Sheets that contain titanium: energy above the bulk and layer spacing

Listed below are 13 sheets that contain titanium with their energy above the bulk and layer spacing. These are calculated values, obtained with rVV10 in the unnamed plane-wave code.

```
crystal        form  energy above the bulk (J/m²)  layer spacing (Å)
HfTiSe4    3 layers                           0.4             6.1538
TiTeS      3 layers                           0.4             6.3317
HfTiSe2S2  2 layers                           0.4             6.0046
Ti2PbBiO6  2 layers                           0.4             6.3690
MgTiSnTe4  2 layers                           0.5            14.2070
TiFeI6     2 layers                           0.3             6.5897
TiSeS      3 layers                           0.4             5.9582
TiSnSe4    4 layers                           0.4             6.0997
TiGaCl6    2 layers                           0.3             5.7510
Hf3TiTe8   3 layers                           0.4             6.9292
TiSe2      2 layers                           0.4             6.3028
ZrTiP2Cl2  3 layers                           0.4             6.0009
TiS5       2 layers                           0.3             6.4268
```

Of the crystals in the table, MgTiSnTe4 has the largest layer spacing, at 14.2070 Å, and TiGaCl6 has the smallest layer spacing, at 5.7510 Å. The energy above the bulk does not follow the layer spacing in any clear way here.